### Table of bulk modulus, density and shear modulus for crystals that contain platinum

The table lists bulk modulus, density and shear modulus for 15 crystals that contain platinum. All values were calculated with MACE-MPA-0 in MACE.

```json
[
  {"crystal": "Mg2Pt (antifluorite)", "bulk modulus (GPa)": 64.7, "density (g/cm³)": 6.6, "shear modulus (GPa)": 23.1},
  {"crystal": "Co2Ni4PtIrSi8 (Cm)", "bulk modulus (GPa)": 173.8, "density (g/cm³)": 7.9, "shear modulus (GPa)": 80.2},
  {"crystal": "Ti2NiPtGe2 (R3m)", "bulk modulus (GPa)": 148.7, "density (g/cm³)": 8.2, "shear modulus (GPa)": 56.4},
  {"crystal": "BaCoPtAs2 (I-4m2)", "bulk modulus (GPa)": 53.9, "density (g/cm³)": 8.4, "shear modulus (GPa)": 22.8},
  {"crystal": "Ni2PtRuGe4 (Pm)", "bulk modulus (GPa)": 136.1, "density (g/cm³)": 9.7, "shear modulus (GPa)": 51.0},
  {"crystal": "PdPtSi2 (Cc)", "bulk modulus (GPa)": 166.1, "density (g/cm³)": 9.9, "shear modulus (GPa)": 64.1},
  {"crystal": "MnFeCo5Pt (Pmmm)", "bulk modulus (GPa)": 180.2, "density (g/cm³)": 10.3, "shear modulus (GPa)": 83.2},
  {"crystal": "MnNi9Pt2 (P4/mmm)", "bulk modulus (GPa)": 201.9, "density (g/cm³)": 11.3, "shear modulus (GPa)": 92.6},
  {"crystal": "NiPt3Si4 (I4mm)", "bulk modulus (GPa)": 195.1, "density (g/cm³)": 11.4, "shear modulus (GPa)": 67.8},
  {"crystal": "CoPt3Si2Ge2 (Pm)", "bulk modulus (GPa)": 172.8, "density (g/cm³)": 11.6, "shear modulus (GPa)": 63.8},
  {"crystal": "FeNi2Pt (Cmmm)", "bulk modulus (GPa)": 207.9, "density (g/cm³)": 12.1, "shear modulus (GPa)": 83.0},
  {"crystal": "Co2PdPt (Pmmm)", "bulk modulus (GPa)": 198.0, "density (g/cm³)": 12.9, "shear modulus (GPa)": 98.8},
  {"crystal": "LiInPt2 (P4/mmm)", "bulk modulus (GPa)": 124.9, "density (g/cm³)": 13.3, "shear modulus (GPa)": 54.3},
  {"crystal": "Fe2Co3Pt3 (Fmmm)", "bulk modulus (GPa)": 215.9, "density (g/cm³)": 13.6, "shear modulus (GPa)": 99.2},
  {"crystal": "Pt4Ir (I4/m)", "bulk modulus (GPa)": 271.2, "density (g/cm³)": 21.0, "shear modulus (GPa)": 76.7}
]
```

The density is highest for Pt4Ir (21.0 g/cm³) and lowest for Mg2Pt (6.6 g/cm³). Where the bulk modulus is higher, the density is mostly higher as well. This does not hold for MnFeCo5Pt and LiInPt2. MnFeCo5Pt has the higher bulk modulus of the two, 180.2 GPa against 124.9 GPa. Its density of 10.3 g/cm³ is lower than the 13.3 g/cm³ of LiInPt2.